### Notes on crystals that contain silver: formation energy, density and mean nearest-neighbour distance

We consider 7 crystals that contain silver. Their formation energy, density and mean nearest-neighbour distance were computed in UPET at the PET-MAD-S 1.6+D3(BJ) level and are listed below. The mean atomic mass in the table was not computed. It is fixed by the chemical formula.

| crystal | structure | formation energy (eV/atom) | density (g/cm³) | mean nearest-neighbour distance (Å) | mean atomic mass (u) |
|---|---|---|---|---|---|
| CsKAgSbCl6 | F-43m | −1.520 | 3.4 | 2.86 | 61 |
| La3AgSiS7 | P6_3 | −1.952 | 4.8 | 2.45 | 65 |
| K4AgAuP2 | C2/m | −0.543 | 4.0 | 2.85 | 65 |
| Cs2AgSbCl6 | Fm-3m | −1.575 | 3.9 | 2.87 | 71 |
| Mg2Ag4Ge2Te7S | P1 | −0.342 | 5.4 | 2.57 | 97 |
| Ag2IBr | R3m | −0.464 | 5.4 | 2.72 | 106 |
| AgInTe2 | I-42d | −0.340 | 5.9 | 2.78 | 119 |

Among these crystals, the formation energy of AgInTe2 is highest, namely −0.340 eV/atom. That of La3AgSiS7 is lowest, namely −1.952 eV/atom. The formation energy and the density tend to rise together. Where the formation energy is higher, the density is mostly higher too. CsKAgSbCl6 is an exception. Its formation energy is higher than that of La3AgSiS7 (−1.520 eV/atom against −1.952 eV/atom). Yet its density, 3.4 g/cm³, is lower than that of La3AgSiS7, 4.8 g/cm³.